The table below lists the effective electron mass and band gap of 12 crystals of space group Cm, all calculated with PBEsol in GPAW. The structures we used were relaxed beforehand with a different method, r2SCAN.

| crystal | electron mass (mₑ) | band gap (eV) |
|---|---|---|
| Ta3NbN4O4 | 1.50 | 1.970 |
| Mg5Zn3Se4S4 | 0.18 | 1.784 |
| AlGaIn2O6 | 0.22 | 1.763 |
| PbSb2S3O3 | 0.68 | 1.744 |
| Mg5PbTe2Se4 | 0.53 | 1.738 |
| Mg5PbTeSe4S | 0.40 | 1.486 |
| B4AsP3 | 0.33 | 1.035 |
| MnCdSe2 | 0.14 | 0.759 |
| Zn3CdHg2S6 | 0.09 | 0.597 |
| Al2In4As3P3 | 0.06 | 0.595 |
| ZnCd3TeSe2S | 0.06 | 0.511 |
| Zn3CdTeSeS2 | 0.11 | 0.387 |

In general, the band gap and the effective electron mass go up together, although not in every case. This does not hold for Mg5Zn3Se4S4 and Mg5PbTe2Se4, though: the band gap of Mg5Zn3Se4S4 is larger (1.784 eV compared with 1.738 eV), yet its effective electron mass is smaller than that of Mg5PbTe2Se4 (0.18 mₑ compared with 0.53 mₑ). The same thing happens with AlGaIn2O6 and Mg5PbTeSe4S. Even though AlGaIn2O6 has the larger band gap, at 1.763 eV versus 1.486 eV, its effective electron mass is smaller: 0.22 mₑ for AlGaIn2O6 and 0.40 mₑ for Mg5PbTeSe4S.